So what we're looking at is minimum optical phonon frequency, band gap and maximum zone-centre phonon frequency without LO shift for 10 crystals of three elements, all calculated with PBE+D3 in CP2K.

```
crystal          min. optical phonon at Γ (cm⁻¹)  band gap (eV)  max. phonon at Γ, no LO shift (cm⁻¹)
SnSiO4 (Cmmm)                             136.13          1.633                                803.08
ZnSnN2 (P3m1)                              84.43          0.000                                579.83
ZnIn2S4 (I-4)                              83.67          1.518                                326.63
Ga2BiN3 (Imm2)                             74.40          0.000                                650.33
SiPbP2 (P3m1)                              60.71          0.227                                522.21
GaGeSn2 (Cm)                               53.04          0.000                                188.03
Ga2SbAs (R3m)                              38.70          0.000                                248.32
In2SbP (P3m1)                              27.83          0.000                                288.38
Cd2TeSe (P3m1)                             24.74          0.198                                175.99
Cd3Te2Se (P3m1)                            21.80          0.294                                182.78
```

The 3 crystals that contain gallium have a mean band gap of 0.000 eV, and the rest have one of 0.553 eV. Knowing the band gap of a crystal in this table doesn't really tell you much about its minimum optical phonon frequency.

So the band gaps here, from PBE+D3, are likely smaller than measured ones, as is usual for this method.